## Effective electron mass and band gap in a set of crystals of space group Fd-3m

For 8 crystals of space group Fd-3m, the effective electron mass and band gap were calculated with PBE using CP2K, and the results are given below. All structures used here had first been relaxed with PBEsol. The mean atomic mass was not calculated with the method above. It follows from the chemical formula.

| crystal | mean atomic mass (u) | electron mass (mₑ) | band gap (eV) |
|---|---|---|---|
| Cd2Sb2O7 | 53 | 0.172 | 0.384 |
| Ta2Hg2O7 | 80 | 0.219 | 0.693 |
| Ta2Cd2O7 | 64 | 0.319 | 2.150 |
| Nb2Cd2O7 | 48 | 0.328 | 2.085 |
| V2Cd2O7 | 40 | 0.701 | 1.452 |
| La2Hf2O7 | 68 | 0.741 | 4.594 |
| La2Ti2O7 | 44 | 0.882 | 2.865 |
| La2Zr2O7 | 52 | 0.947 | 3.972 |

La2Hf2O7 has the largest band gap in the table, 4.594 eV, and Cd2Sb2O7 has the smallest, 0.384 eV. As a tendency, the effective electron mass increases with the band gap, so crystals with a larger band gap mostly show a larger effective electron mass. An exception is Ta2Cd2O7, whose band gap of 2.150 eV is larger than that of V2Cd2O7 (1.452 eV), while its effective electron mass, 0.319 mₑ, is smaller than that of V2Cd2O7, 0.701 mₑ. The series La2Ti2O7 2.865 eV, La2Zr2O7 3.972 eV, La2Hf2O7 4.594 eV differs in only one element, taken further down the same group each time, and the band gap increases throughout.